For 9 crystals that contain cobalt, the density of states near the Fermi level, net spin moment per atom and degree of spin polarisation near the Fermi level were calculated with PW91 using VASP 6.6.1, and the results are given below. The crystal structures had been relaxed with PBEsol before these calculations.

| crystal | DOS within 0.2 eV of the Fermi level (states/eV per atom) | net moment per atom (μB) | degree of spin polarisation (%) |
|---|---|---|---|
| Co3Ag3Sb2 (P4mm) | 1.008 | 0.4 | 48.9 |
| MnCoB2 (P2_1/m) | 0.693 | 0.5 | 40.4 |
| CoCu (WC type) | 1.064 | 0.8 | 67.0 |
| In2CoCu (P-6m2) | 0.709 | 0.2 | 27.0 |
| Co3Au3Sb2 (P4mm) | 0.975 | 0.4 | 41.2 |
| CoCu3 (Cmmm) | 0.662 | 0.3 | 45.2 |
| Fe2CoRh (P4/mmm) | 0.887 | 2.1 | 65.6 |
| CoCuAg (P3m1) | 0.858 | 0.5 | 63.0 |
| CaCoAgAs2 (I-4m2) | 0.747 | 0.2 | 47.0 |

The net spin moment per atom and the degree of spin polarisation near the Fermi level tend to rise together: a larger net spin moment per atom usually goes with a higher degree of spin polarisation near the Fermi level. The tendency does not hold for MnCoB2 and CaCoAgAs2. Although the net spin moment per atom of MnCoB2 is larger (0.5 μB against 0.2 μB), its degree of spin polarisation near the Fermi level is lower (40.4 % against 47.0 %).